Using UPET 0.3.1 with PET-OMat-S, the density, lattice parameter a, maximum zone-centre phonon frequency without LO shift and minimum optical phonon frequency were calculated for each of 11 crystals with the Heusler structure, and the table records the results.

| crystal | density (g/cm³) | a (Å) | max. phonon at Γ, no LO shift (cm⁻¹) | min. optical phonon at Γ (cm⁻¹) |
|---|---|---|---|---|
| NbAlFe2 | 7.42 | 5.92 | 332.95 | 227.45 |
| VNi2Pb | 10.72 | 6.15 | 169.10 | 105.82 |
| MgZn2Cu | 6.12 | 6.19 | 269.22 | 119.88 |
| Al2CuAg | 6.25 | 6.21 | 222.32 | 85.79 |
| Li2CuSn | 5.26 | 6.28 | 368.91 | 71.81 |
| Ta2GaMo | 13.02 | 6.46 | 203.24 | 92.86 |
| MnPt2Sb | 13.67 | 6.51 | 154.35 | 48.56 |
| Ta2InMo | 13.05 | 6.63 | 191.50 | 85.19 |
| Sc2ZnPd | 5.87 | 6.67 | 215.34 | 65.92 |
| Li2CdSn | 5.35 | 6.73 | 288.68 | 70.46 |
| CaCdPt2 | 11.64 | 6.77 | 222.41 | 61.08 |

On the whole, the maximum zone-centre phonon frequency without LO shift was lower where the density was higher. For NbAlFe2 compared with Sc2ZnPd, the tendency was reversed. The density was 7.42 g/cm³ against 5.87 g/cm³, while the maximum zone-centre phonon frequency without LO shift was 332.95 cm⁻¹ against 215.34 cm⁻¹, so NbAlFe2 had the higher density and still the higher maximum zone-centre phonon frequency without LO shift. The highest density in the table belonged to MnPt2Sb, at 13.67 g/cm³, while Li2CuSn had the lowest density, at 5.26 g/cm³. We split the table into the 3 crystals that contain copper and the others. The mean density was 5.88 g/cm³ for the first group and 10.09 g/cm³ for the second.